## Band gaps of crystals that contain bromine from calculation

For this numerical experiment the band gaps of 10 crystals that contain bromine were calculated with r2SCAN+rVV10, using VASP, and the results are collected in the following table. All calculations start from crystal structures that had been relaxed beforehand with PBE+D3(BJ). The column giving the mean atomic mass is determined by the formula of each crystal rather than by the calculations.

```
crystal    structure  mean atomic mass (u)  band gap (eV)
NbInP2Br2       P2/m                 71.58          0.000
Mg4I3Br5          Cm                 73.12          4.351
VBiP2Br2       P-6m2                 80.28          0.000
MoAsBr           R3m                 83.59          0.530
TiBrN           Pmmn                 47.26          0.864
In2PBr        Pmn2_1                 85.13          0.395
CuIBr          P-4m2                 90.12          0.000
BiSBr           Pnma                106.98          2.205
CdIBr          P-4m2                106.40          2.278
HfTiBr2N2     P2_1/m                 69.03          1.462
```

The values of mean atomic mass give no useful indication of the band gap within this set of crystals.